### Table of Young's modulus, density and elastic constant C12 for crystals of space group P4mm that contain arsenic

For 9 crystals of space group P4mm that contain arsenic, the Young's modulus, density and elastic constant C12 given here come from PET-OMat-S calculations run in UPET 0.3.1.

| crystal | Young's modulus (GPa) | density (g/cm³) | C12 (GPa) |
|---|---|---|---|
| NbCrW2AsP | 279.69 | 11.320 | 146.51 |
| Mn2Cu2SbAs | 125.28 | 7.997 | 97.43 |
| Fe2Cu2SbAs | 101.00 | 8.092 | 93.06 |
| Cu2Ru2SbAs | 89.54 | 8.850 | 76.28 |
| Co2Cu2SbAs | 102.72 | 8.465 | 69.37 |
| KIn2AsC | 21.36 | 4.346 | 37.47 |
| BaPd2AsP | 67.84 | 6.899 | 23.06 |
| Y2AlCo2As | 99.51 | 5.918 | 17.10 |
| Ca2Hg2SbAs | 32.00 | 5.955 | 9.87 |

NbCrW2AsP has the highest Young's modulus in the table (279.69 GPa), and KIn2AsC has the lowest Young's modulus (21.36 GPa). Where the Young's modulus is higher, the elastic constant C12 is mostly higher too. Y2AlCo2As and KIn2AsC go against this tendency: Y2AlCo2As has the higher Young's modulus (99.51 GPa against 21.36 GPa), yet its elastic constant C12 is lower (17.10 GPa against 37.47 GPa).